# Computed density of states near the Fermi level and work function of films with (110) faces

Values of density of states near the Fermi level and work function were calculated for 9 films with (110) faces using r2SCAN in GPAW and are tabulated here. The crystal structures were relaxed with LDA before these calculations.

```
crystal        crystal structure                     film  DOS within 0.2 eV of the Fermi level (states/eV per atom)  work function (eV)
TiAu4(110)                  I4/m                    4.5 Å                                                       0.68               4.704
Hf7Ta2C9(110)                  –  14 Å, Ta at the surface                                                       0.29               4.364
InIrBi(110)         half-Heusler                   11.4 Å                                                       0.50               4.397
TaC(110)             zinc blende                   10.1 Å                                                       0.34               3.990
Al5Co2(110)                 C2/m                   10.4 Å                                                       0.54               4.395
TiNbGa2(110)                Pmmm                   11.4 Å                                                       0.80               4.601
AlCo(110)              CsCl type                    9.9 Å                                                       0.50               4.925
WMo4(110)                   I4/m                    4.9 Å                                                       0.94               3.866
TiRu(110)              CsCl type                   12.8 Å                                                       0.55               4.520
```

The density of states near the Fermi level and the work function show no clear relation in this table. Of the crystals in the table, AlCo(110) has the largest work function, at 4.925 eV, and WMo4(110) has the smallest work function, at 3.866 eV. A mean work function of 4.608 eV is found for the 3 crystals that contain titanium. The other crystals average 4.323 eV.